Below are the mean nearest-neighbour distance and elastic constant C11 of 9 crystals of the Cu3Au type that contain tin. All values come from calculations with r2SCAN in VASP 6.6.1.

| crystal | mean nearest-neighbour distance (Å) | C11 (GPa) |
|---|---|---|
| YSn3 | 3.32 | 78.0 |
| LaSn3 | 3.39 | 86.9 |
| Mg3Sn | 3.14 | 92.7 |
| Mn3Sn | 2.87 | 95.2 |
| ThSn3 | 3.35 | 99.6 |
| CeSn3 | 3.32 | 102.2 |
| Ti3Sn | 2.94 | 145.4 |
| Ni3Sn | 2.61 | 268.1 |
| Pt3Sn | 2.85 | 298.8 |

Of all entries, Pt3Sn shows the highest elastic constant C11 and YSn3 the lowest, with 298.8 GPa and 78.0 GPa respectively. In general, a higher elastic constant C11 goes with a smaller mean nearest-neighbour distance in this table. With an elastic constant C11 of 99.6 GPa, ThSn3 exceeds Mg3Sn (92.7 GPa) in this respect, yet the mean nearest-neighbour distance of ThSn3, 3.35 Å, is larger than that of Mg3Sn, 3.14 Å. Likewise, CeSn3 has a higher elastic constant C11 than Mn3Sn (102.2 GPa and 95.2 GPa, respectively), but the mean nearest-neighbour distance of CeSn3 is larger, at 3.32 Å against 2.87 Å.